Here we look at 10 crystals of two elements. Their density and volume per atom, as listed below, are results of calculations with PBE, performed in VASP 6.6.1. The mean atomic mass is included for comparison. It is fixed by the formula and is not a computed result.

\begin{tabular}{lrrrr}
\hline
crystal & structure & density (g/cm³) & volume per atom (Å³) & mean atomic mass (u) \\
\hline
Ta2Cr & cubic Laves & 12.28 & 18.7 & 138 \\
Bi3F2 & P-3m1 & 9.01 & 24.5 & 133 \\
CdTe4 & Im-3m & 6.13 & 33.7 & 125 \\
TlAs2 & P4/nmm & 6.94 & 28.2 & 118 \\
LuSc & WC type & 6.78 & 26.9 & 110 \\
Ru3Se & Cu3Au type & 10.96 & 14.5 & 96 \\
FeBr4 & F-43m & 2.12 & 58.9 & 75 \\
Ru4Si3 & Im-3m & 8.44 & 13.7 & 70 \\
Rh2H & antifluorite & 10.06 & 11.4 & 69 \\
Si7P & P-43m & 2.37 & 19.9 & 28 \\
\hline
\end{tabular}

The volume per atom ranges from 11.4 Å³ for Rh2H to 58.9 Å³ for FeBr4. Broadly speaking, the volume per atom decreases as the density increases in this set, so that a higher density generally means a smaller volume per atom. Not every crystal fits this picture. For TlAs2 the density is 6.94 g/cm³, which is higher than the 2.37 g/cm³ of Si7P, but for Si7P the volume per atom is 19.9 Å³, and that of TlAs2, 28.2 Å³, is larger. TlAs2 is denser than Si7P even though its volume per atom is larger. The reason is that its atoms are heavier on average, with a mean atomic mass of 118 u against 28 u. Density is the mean atomic mass divided by the volume per atom, so the heavier atoms more than make up for the extra volume.